Crystals that contain lead: calculated volume per atom, Poisson's ratio, Young's modulus and longitudinal speed of sound

The table below lists the calculated volume per atom, Poisson's ratio, Young's modulus and longitudinal speed of sound of 10 crystals that contain lead. All values were obtained with PET-OMat-S in UPET 0.3.1.

| crystal | volume per atom (Å³) | Poisson's ratio | Young's modulus (GPa) | longitudinal speed of sound (km/s) |
|---|---|---|---|---|
| GePbCl4 (R-3m) | 26.75 | 0.420 | 19 | 3.4 |
| Ba4Sn3PbS8 (P1) | 31.32 | 0.294 | 28 | 2.9 |
| Ba4SnPb3S8 (P1) | 31.81 | 0.277 | 37 | 3.0 |
| TaPb2BiS6 (C2/m) | 25.42 | 0.358 | 50 | 3.6 |
| CdPb2Se3 (Immm) | 27.92 | 0.315 | 53 | 3.1 |
| CdPb3S4 (R-3m) | 25.40 | 0.341 | 53 | 3.4 |
| MnPbS2 (C2/m) | 21.86 | 0.307 | 71 | 4.0 |
| Mg3PbSe4 (Pm-3m) | 23.76 | 0.249 | 86 | 4.5 |
| Si4Ge3SnPbC3 (Cm) | 17.77 | 0.329 | 89 | 5.0 |
| Si3Ge2Sn2PbC4 (P1) | 17.22 | 0.314 | 98 | 4.9 |

The largest volume per atom in the table belongs to Ba4SnPb3S8 (31.81 Å³), and the smallest belongs to Si3Ge2Sn2PbC4 (17.22 Å³). The longitudinal speed of sound and the volume per atom largely run against each other, so a higher longitudinal speed of sound mostly comes with a smaller volume per atom.

Compare Ba4SnPb3S8 with Ba4Sn3PbS8. The longitudinal speed of sound is higher for Ba4SnPb3S8 (3.0 km/s against 2.9 km/s), but the volume per atom of Ba4SnPb3S8 is larger (31.81 Å³ against 31.32 Å³). The 3 crystals that contain germanium have a mean volume per atom of 20.58 Å³, while the others average 26.78 Å³. Some of these crystals exist only on paper, and calculations of this kind cannot show whether all of them can be made.